The following table contains the maximum atomic spin moment and gap between filled and empty levels of 15 point defects in crystals that contain germanium. These values were obtained by calculation with LAK, run in VASP. The crystal structures had been relaxed with PBE before these calculations were made.

```
crystal,crystal structure,defect,max. spin moment of an atom (μB),gap between filled and empty levels (eV)
GeO2,Cmmm,"25% B, +0.75% biaxial strain in the (110) plane",0.38,0.000
SiGeO4,Cmmm,"Si vacancy, cell of 23 atoms",0.50,0.000
Si3Ge2,Cm,"Ge vacancy (next to 4 Si), cell of 29 atoms",0.20,0.000
Mg4GeSnO8,P3m1,"Ag-doped, cell of 28 atoms",0.48,0.000
Si3Ge3N8,Imm2,"Ge vacancy (4-fold site), cell of 27 atoms",0.07,0.000
Ge5SnN8,F-43m,"Ge vacancy (6-fold site), cell of 27 atoms",0.53,0.000
TiPtGe,half-Heusler,"Ge-on-Pt antisite, cell of 24 atoms",0.73,0.000
Si2GeN4,P2_1/m,"H interstitial, cell of 29 atoms",0.18,0.583
SiGeSnN4,Pm,"Sn vacancy (site 1 of 2), cell of 27 atoms",0.62,0.700
SiGeN2O,Cm,25% Bi,0.30,0.761
Zr3GeO8,I-42m,16.7% V,0.99,1.058
Li6MoGeO8,P2,12.5% F,0.84,1.202
Hf2SiGeO8,I-4,"Ta-doped, cell of 24 atoms",0.75,1.343
Si2GeO6,C2,"Sb-doped, cell of 36 atoms",0.23,1.522
Zr3Ge3N8,R3,"C-doped, cell of 28 atoms",0.45,1.593
```

The largest maximum atomic spin moment in the table was that of Zr3GeO8 with 16.7% V (0.99 μB), and the smallest was that of the Ge vacancy in Si3Ge3N8 (0.07 μB). Knowing the maximum atomic spin moment of a crystal in this table gave little indication of its gap between filled and empty levels. A mean maximum atomic spin moment of 0.36 μB was found for the 8 crystals that contain silicon, against 0.63 μB for the rest.